# Calculated bulk moduli for crystals of two elements

Calculations with PBEsol+D3(BJ) in the unnamed code gave the bulk moduli of 9 crystals of two elements shown in the table. Mean atomic masses are obtained from the formulas and are independent of the calculations.

<table>
<tr><th>crystal</th><th>structure</th><th>mean atomic mass (u)</th><th>bulk modulus (GPa)</th></tr>
<tr><td>YB6</td><td>CaB6 type</td><td>21.97</td><td>183</td></tr>
<tr><td>TiAs</td><td>P6_3/mmc</td><td>61.39</td><td>142</td></tr>
<tr><td>ZrB2</td><td>AlB2 type</td><td>37.61</td><td>262</td></tr>
<tr><td>CoSb</td><td>NiAs type</td><td>90.35</td><td>167</td></tr>
<tr><td>AuZn</td><td>CsCl type</td><td>131.18</td><td>162</td></tr>
<tr><td>CaC6</td><td>R-3m</td><td>16.02</td><td>123</td></tr>
<tr><td>Be5Au</td><td>F-43m</td><td>40.34</td><td>157</td></tr>
<tr><td>Ti5Te4</td><td>I4/m</td><td>83.30</td><td>92</td></tr>
<tr><td>Rb2S</td><td>antifluorite</td><td>67.67</td><td>20</td></tr>
</table>

The largest value of bulk modulus belongs to ZrB2 (262 GPa), the smallest to Rb2S (20 GPa). In this table, bulk modulus does not follow mean atomic mass in any clear way.